### Point defects in crystals that contain silicon: distance to the site's neighbours, substitution energy and change in volume per atom

This table reports calculated distance to the site's neighbours, substitution energy and change in volume per atom for 11 point defects in crystals that contain silicon. The calculations were made with PBEsol in the unnamed plane-wave code.

| crystal | crystal structure | defect | mean distance to neighbours (Å) | substitution energy (eV) | change in volume (%) |
|---|---|---|---|---|---|
| Ca3SiO | Imma | S-doped, cell of 30 atoms | 2.571 | 3.4 | 5.7 |
| SiO2 | rutile | Cd-doped, cell of 48 atoms | 2.043 | 10.4 | 4.0 |
| ThTc2Si2 | I4/mmm | Sn-doped, +1.6% biaxial strain in the (001) plane, cell of 25 atoms | 2.627 | 1.7 | 2.0 |
| Ti3TaSi8 | Cm | Zr-doped, cell of 24 atoms | 2.730 | -0.1 | 2.0 |
| In2Si2O7 | Fd-3m | Ge-doped, cell of 44 atoms | 1.890 | 3.0 | 1.3 |
| WSi2 | P6_222 | Ge-doped, cell of 27 atoms | 2.641 | 0.8 | 0.7 |
| Zr2Ti2Si3Ge | Pm | Ga-doped, cell of 32 atoms | 2.712 | 0.3 | 0.5 |
| ZrTiSi2 | Pmc2_1 | As-doped, cell of 32 atoms | 2.665 | 0.2 | 0.3 |
| ThSiS | I4/mmm | Ge-doped, cell of 30 atoms | 2.925 | -0.2 | 0.3 |
| SiGe | P2_1/m | S-doped, +2% biaxial strain in the (001) plane, cell of 32 atoms | 2.528 | 1.1 | -0.2 |
| HfSiC2 | Cm | B-doped, cell of 32 atoms | 2.189 | 1.2 | -1.2 |

A higher substitution energy usually goes with a smaller distance to the site's neighbours in this table. The tendency does not hold for S-doped Ca3SiO and B-doped HfSiC2. The substitution energy is 3.4 eV for S-doped Ca3SiO and 1.2 eV for B-doped HfSiC2, so it is higher for S-doped Ca3SiO, whereas the distance to the site's neighbours of S-doped Ca3SiO (2.571 Å) is larger than that of B-doped HfSiC2 (2.189 Å). Sn-doped ThTc2Si2 and S-doped SiGe also depart from the tendency. Although the substitution energy of Sn-doped ThTc2Si2 is higher, at 1.7 eV compared with 1.1 eV for S-doped SiGe, its distance to the site's neighbours (2.627 Å) is larger than that of S-doped SiGe (2.528 Å).

The defects are neutral, and their energies refer to atoms exchanged with the pure elements.